# Results for films that contain silicon: minimum direct gap and electron affinity

We calculated minimum direct gap and electron affinity for 9 films that contain silicon with LDA. GPAW 26.7.0 was used for all runs. The results are listed below. The crystal structures were relaxed beforehand with PBEsol.

| crystal | crystal structure | film | minimum direct gap (eV) | electron affinity (eV) |
|---|---|---|---|---|
| ZnSiO3(001) | C2/m | 11.0 Å | 2.9 | 5.1 |
| MgSiAs2(110) | I-42d | 10.5 Å | 0.9 | 4.5 |
| SiGe(110) | zinc blende | 11.8 Å, H-capped | 1.0 | 3.5 |
| Si3GeSn2(100) | Imm2 | 8.2 Å, H-capped | 0.8 | 3.8 |
| ZrSiO4(110) | – | 9 Å, O at the surface | 4.3 | 3.9 |
| Si3Ge(11-20) | R3m | 9.7 Å, H-capped | 0.9 | 3.8 |
| SiC(10-10) | P6_3mc | 10.7 Å, H-capped | 2.5 | 2.6 |
| Si5Ge(010) | Imm2 | 11.6 Å, H-capped | 0.8 | 3.8 |
| Sc2Si2O7(110) | C2/m | 5.1 Å | 3.6 | 3.7 |

Knowing the electron affinity of a crystal here says little about its minimum direct gap. The electron affinity ranges from 2.6 eV for SiC(10-10) to 5.1 eV for ZnSiO3(001).